## Results for point defects in crystals that contain arsenic: defect formation energy, maximum shift of a host atom and outward shift of the neighbours

The table lists the defect formation energy, maximum shift of a host atom and outward shift of the neighbours of 10 point defects in crystals that contain arsenic, calculated with SevenNet-0 in SevenNet.

| crystal | crystal structure | defect | defect formation energy (eV) | max. shift of a host atom (Å) | mean outward shift of neighbours (Å) |
|---|---|---|---|---|---|
| ScAs | rock salt | Sc-on-As antisite, cell of 32 atoms | 6.33 | 0.7 | 0.21 |
| B2SbAs | R3m | As vacancy, cell of 27 atoms | 4.04 | 0.4 | 0.32 |
| Al8GaInAs10 | Cm | Al vacancy (site 3 of 8), cell of 39 atoms | 2.38 | 0.3 | -0.24 |
| Ga6SbAs5 | P31m | As vacancy (site 1 of 2), cell of 35 atoms | 2.32 | 0.5 | -0.39 |
| Al4GaSbAs4 | R3m | Al vacancy (site 2 of 4), cell of 29 atoms | 2.14 | 0.3 | -0.21 |
| Al3GaSb3As | R3m | Al-on-As antisite, cell of 32 atoms | 1.86 | 0.1 | 0.06 |
| AlGa4Sb3As2 | R3m | Al-on-Sb antisite (site 3 of 3), cell of 30 atoms | 0.86 | 0.1 | -0.07 |
| In4SbAs2P | Pmm2 | Sb-on-P antisite, cell of 32 atoms | 0.28 | 0.2 | 0.21 |
| YAs | rock salt | As vacancy, cell of 31 atoms | 0.14 | 0.1 | 0.09 |
| ZrCuSiAs | P4/nmm | Cu vacancy, cell of 31 atoms | 0.03 | 0.1 | -0.08 |

Where the maximum shift of a host atom is larger, the defect formation energy is mostly higher too. Counter to this tendency, the defect formation energy of the Sb-on-P antisite in In4SbAs2P (0.28 eV) is lower than that of the Al-on-As antisite in Al3GaSb3As (1.86 eV), even though the maximum shift of a host atom of the Sb-on-P antisite in In4SbAs2P is larger (0.2 Å vs 0.1 Å). The report treats the defects as neutral and takes the pure elements as the source and sink of exchanged atoms.